Point defects in crystals that contain selenium: substitution energy and maximum gap near the Fermi level

The table below lists the substitution energy and maximum gap near the Fermi level of 13 point defects in crystals that contain selenium, calculated with PBE+D3(BJ) in GPAW 26.7.0.

```
crystal     crystal structure                      defect  substitution energy (eV)  max. gap near the Fermi level (eV)
GaInSe2                   R3m  Zn-doped, cell of 28 atoms                     0.559                                0.22
MoSeS                   P-6m2   P-doped, cell of 36 atoms                     1.158                                0.23
PtSnSeS3                   Pm  Ga-doped, cell of 24 atoms                     0.204                                0.26
PtSn2Se4S2                 Cm  Br-doped, cell of 27 atoms                     0.281                                0.27
WMoTeSe3                 P3m1   I-doped, cell of 36 atoms                     0.807                                0.27
WSeS                    P-6m2  Br-doped, cell of 24 atoms                     1.169                                0.40
SnSeS                    P3m1  Cl-doped, cell of 36 atoms                    -0.402                                0.42
GaIn3Se2S2               P3m1  Te-doped, cell of 32 atoms                     0.670                                0.46
GaInSeS                   R3m  Sb-doped, cell of 28 atoms                     1.729                                0.47
W3MoSe7S                 P3m1  Ta-doped, cell of 36 atoms                    -0.609                                0.49
Al4Se3S                  P3m1  Cl-doped, cell of 32 atoms                     0.931                                0.54
MoSe2                P6_3/mmc   S-doped, cell of 24 atoms                    -0.490                                0.72
SbSeI                    Pnma  As-doped, cell of 24 atoms                     1.450                                1.05
```

Sb-doped GaInSeS has the highest substitution energy in the table, 1.729 eV, and Ta-doped W3MoSe7S the lowest, -0.609 eV. We see no clear connection between the maximum gap near the Fermi level and the substitution energy among these crystals. The 3 crystals that contain tin have a mean substitution energy of 0.028 eV, the others one of 0.737 eV.

The defects are neutral, and their energies are for atoms exchanged with the pure elements.